Volume per atom and density for a set of crystals of space group R-3m

Listed are 12 crystals of space group R-3m together with their volume per atom and density. The numbers come from calculations with MACE-MPA-0, run in MACE 0.3.16. The mean atomic mass in the table is taken from the formula, not from the calculations.

```
crystal     volume per atom (Å³)  density (g/cm³)  mean atomic mass (u)
Sc                         24.42              3.1                 44.96
CaLaPO                     22.60              4.2                 56.49
Sc3InFe2S8                 21.04              3.5                 44.13
InAg2                      20.16              9.1                110.19
Li                         19.97              0.6                  6.94
LaIr3                      18.94             15.7                178.89
Li3Al2                     15.92              1.6                 14.96
LuZrN2                     12.60              9.7                 73.55
ZrWC2                      11.50             10.8                 74.77
KLi6BiO6                   11.31              4.0                 27.55
Sc5Al2N7                   10.64              4.2                 26.91
Ti4MoN5                     9.70              6.1                 35.75
```

- As a rough rule in this set, the higher the density, the higher the mean atomic mass, with some pairs breaking the pattern.
- Sc5Al2N7 runs against this trend. Its density is higher than that of Sc (4.2 g/cm³ against 3.1 g/cm³), yet its mean atomic mass is lower (26.91 u against 44.96 u).
- Sc is the less dense of the two even though its atoms are heavier than those of Sc5Al2N7. The reason is that they take up more room, 24.42 Å³ per atom against 10.64 Å³, and density is mean atomic mass divided by volume per atom.